Below are the minimum direct gap, effective electron mass and effective hole mass of 6 sheets that contain tellurium. All values were calculated with PBE+D3(BJ) using GPAW with local orbitals.

\begin{tabular}{lrrrr}
\hline
crystal & form & minimum direct gap (eV) & electron mass (mₑ) & hole mass (mₑ) \\
\hline
GaTe & 2 layers & 1.3 & 0.27 & 1.054 \\
Sb4Te3S3 & 2 layers & 0.4 & 0.13 & 0.373 \\
Bi4Sb2Te6Se3 & single layer & 1.0 & 0.11 & 0.297 \\
Bi2TeSe2 & single layer & 1.4 & 0.10 & 0.716 \\
BiSb3Te2Se4 & 2 layers & 0.5 & 0.10 & 0.266 \\
BiSb3Te4Se2 & 2 layers & 0.5 & 0.09 & 0.292 \\
\hline
\end{tabular}

With 1.054 mₑ, GaTe has the largest effective hole mass listed, while BiSb3Te2Se4 has the smallest at 0.266 mₑ. Effective electron mass and effective hole mass tend to rise together here: a larger effective hole mass mostly comes with a larger effective electron mass. Against the tendency, Bi2TeSe2 has a larger effective hole mass than Bi4Sb2Te6Se3 (0.716 mₑ against 0.297 mₑ) and still an effective electron mass that is smaller, 0.10 mₑ against 0.11 mₑ.